The table below lists the longitudinal speed of sound and Young's modulus of 7 crystals of space group R3 that contain oxygen, calculated with MACE-MPA-0+D3(BJ) in MACE. These results say nothing about whether each crystal can be made, and some of them exist only on paper.

```
crystal,longitudinal speed of sound (km/s),Young's modulus (GPa)
Li2TaNbO6,6.08,188.6
Y2GaInO6,6.33,158.7
LaScAl2O6,7.89,271.8
Na2BiSbO6,4.67,94.1
Li4Ta3NbO12,5.93,204.3
ScAl2GaO6,8.73,266.9
GdAl2GaO6,6.94,219.4
```

Crystals with a higher longitudinal speed of sound tend to have a higher Young's modulus as well, though not without exceptions. Compare Y2GaInO6 and Li4Ta3NbO12. The longitudinal speed of sound of Y2GaInO6 (6.33 km/s) is higher than that of Li4Ta3NbO12 (5.93 km/s), but the Young's modulus of Y2GaInO6 (158.7 GPa) is lower than that of Li4Ta3NbO12 (204.3 GPa). The 3 crystals that contain aluminium have a mean longitudinal speed of sound of 7.85 km/s, compared with 5.75 km/s for the rest. The longitudinal speed of sound ranges from 4.67 km/s for Na2BiSbO6 to 8.73 km/s for ScAl2GaO6.